We calculated the minimum optical phonon frequency, longitudinal speed of sound, elastic constant C13 and maximum zone-centre phonon frequency without LO shift of 7 crystals that contain zinc with PBE+D3(BJ) in CP2K, and the results are listed below.

| crystal | structure | min. optical phonon at Γ (cm⁻¹) | longitudinal speed of sound (km/s) | C13 (GPa) | max. phonon at Γ, no LO shift (cm⁻¹) |
|---|---|---|---|---|---|
| ZnO | wurtzite | 78.88 | 5.800 | 94 | 530.9 |
| ZnSnO3 | R32 | 90.59 | 5.832 | 93 | 605.7 |
| ZnSiN2 | P3m1 | 160.12 | 7.891 | 84 | 1008.6 |
| ZnHgS2 | P6_3mc | 23.08 | 3.871 | 46 | 333.4 |
| ZnS | wurtzite | 62.93 | 5.370 | 45 | 339.1 |
| ZnHgSe2 | P3m1 | 27.08 | 3.361 | 38 | 209.3 |
| ZnTe | wurtzite | 39.87 | 3.764 | 28 | 187.8 |

The longitudinal speed of sound ranges from 3.361 km/s for ZnHgSe2 up to 7.891 km/s for ZnSiN2. As a rule of thumb, the longitudinal speed of sound tends to be higher where the maximum zone-centre phonon frequency without LO shift is higher. There are exceptions. ZnHgSe2 goes against this: its maximum zone-centre phonon frequency without LO shift is higher than that of ZnTe (209.3 cm⁻¹ against 187.8 cm⁻¹), yet its longitudinal speed of sound is lower (3.361 km/s against 3.764 km/s).